**Table of mean nearest-neighbour distance and band gap: single layers**

Calculated with PBE in GPAW 26.7.0, the mean nearest-neighbour distance and band gap of 8 single layers are collected in the table below.

| crystal | mean nearest-neighbour distance (Å) | band gap (eV) |
|---|---|---|
| InCl3 | 2.56 | 3.792 |
| Bi2SbAsTe3S3 | 2.73 | 0.767 |
| TaSeS | 2.52 | 0.000 |
| TaMoSe4 | 2.57 | 0.000 |
| TiWTe4 | 2.76 | 0.000 |
| VSbTe4 | 2.77 | 0.000 |
| NbVS4 | 2.41 | 0.000 |
| NbV3Se4S4 | 2.43 | 0.000 |

The largest mean nearest-neighbour distance in the table belongs to VSbTe4, at 2.77 Å, and the smallest to NbVS4, at 2.41 Å. In this table, the band gap and the mean nearest-neighbour distance show no clear relation.